Values of density and mean nearest-neighbour distance are given for 14 crystals that contain zirconium. They were obtained from PET-OMat-S calculations run in UPET 0.3.1. Unlike the other columns, the mean atomic mass requires no calculation beyond the formula.

| crystal | density (g/cm³) | mean atomic mass (u) | mean nearest-neighbour distance (Å) |
|---|---|---|---|
| ZrHfN2 (C2/m) | 10.35 | 74.43 | 2.2739 |
| ZrHfRuN3 (P3m1) | 10.32 | 68.80 | 2.2020 |
| ZrPtSn (half-Heusler) | 10.21 | 135.00 | 2.7756 |
| CaZrPd4Bi2 (R-3m) | 9.70 | 121.87 | 2.8258 |
| Zr2TiWN4 (P4/mmm) | 8.83 | 58.77 | 2.2240 |
| Zr2SiPb (Pmn2_1) | 8.04 | 104.43 | 2.7524 |
| ZrHf3O8 (C222) | 7.33 | 62.89 | 2.0676 |
| ZrCrN2 (P-6) | 6.50 | 42.81 | 2.0119 |
| ZrHfSi4 (F222) | 6.40 | 63.68 | 2.6513 |
| ZrCr2CN2 (I4mm) | 6.33 | 39.21 | 2.0284 |
| Zr2GeSnO8 (P-4m2) | 6.06 | 41.81 | 2.0106 |
| NaLaZr2O6 (Fm-3m) | 5.15 | 44.03 | 2.2422 |
| CaZrO3 (cubic perovskite) | 4.21 | 35.86 | 2.2397 |
| LiZr2FeO6 (Amm2) | 3.96 | 34.12 | 1.9490 |

A larger mean nearest-neighbour distance mostly goes with a higher mean atomic mass in these crystals. An exception is NaLaZr2O6: its mean nearest-neighbour distance is larger than that of ZrHfRuN3 (2.2422 Å against 2.2020 Å), yet its mean atomic mass is lower (44.03 u against 68.80 u). The mean nearest-neighbour distance is largest for CaZrPd4Bi2 and smallest for LiZr2FeO6, at 2.8258 Å and 1.9490 Å respectively.